I ran PET-OMat-S+D3(BJ) calculations in UPET 0.3.1 for 10 crystals of space group P6_3mc, and the table gives their elastic constant C12, transverse speed of sound, longitudinal speed of sound and lattice parameter a.

```
crystal	C12 (GPa)	transverse speed of sound (km/s)	longitudinal speed of sound (km/s)	a (Å)
Ga2InSb3	33.99	2.1	3.715	4.43
In3As2P	41.68	2.2	4.139	4.26
Ga2InAs3	44.21	2.4	4.338	4.11
Ga2InP3	52.66	3.0	5.417	3.94
Al3As2P	55.49	3.5	6.338	3.95
NbGaC2	138.59	2.9	6.212	3.41
NbInC2	141.47	2.5	5.595	3.56
VInC2	142.07	2.6	5.939	3.42
TaGaC2	144.33	2.5	5.197	3.41
TaInC2	148.55	2.3	4.901	3.55
```

Crystals with a higher elastic constant C12 mostly have a smaller lattice parameter a. The tendency does not hold for TaInC2 and NbGaC2. With 148.55 GPa against 138.59 GPa, TaInC2 has the higher elastic constant C12, but its lattice parameter a, 3.55 Å, is larger than that of NbGaC2, 3.41 Å. At the top of the elastic constant C12 range is TaInC2 with 148.55 GPa, and at the bottom is Ga2InSb3 with 33.99 GPa.